### Computed longitudinal speed of sound, minimum optical phonon frequency, elastic constant C13 and elastic constant C12 across crystals that contain silicon

Below are 8 crystals that contain silicon with their longitudinal speed of sound, minimum optical phonon frequency, elastic constant C13 and elastic constant C12, each calculated in UPET using PET-OMat-S.

```
crystal      structure  longitudinal speed of sound (km/s)  min. optical phonon at Γ (cm⁻¹)  C13 (GPa)  C12 (GPa)
Li18Ga5Si3        P3m1                                 5.0                             34.1       6.04      25.26
Si5Ge7            P3m1                                 5.8                             45.2      26.92      35.71
NaSmNi4Si2       P-6m2                                 4.5                             54.0      29.08      76.77
CoNiPtSi6         I4mm                                 5.7                             89.2     125.66      91.24
Ta3Co2NiSi3       P3m1                                 5.2                             65.8     139.05     109.26
NiPdSi4           R-3m                                 5.8                             60.2     104.10     113.59
ZrNi6Si4         P-6m2                                 6.5                            120.0     135.64     139.20
VW2Si5Ge          I4mm                                 6.7                            104.2      94.03     148.71
```

Of all entries, ZrNi6Si4 has the highest minimum optical phonon frequency, 120.0 cm⁻¹, and Li18Ga5Si3 the lowest, 34.1 cm⁻¹. Across the table, elastic constants C12 and minimum optical phonon frequencies mostly rise together. Exceptions exist, among them NiPdSi4 and CoNiPtSi6. The elastic constant C12 of NiPdSi4 is higher (113.59 GPa versus 91.24 GPa), while its minimum optical phonon frequency is lower (60.2 cm⁻¹ versus 89.2 cm⁻¹).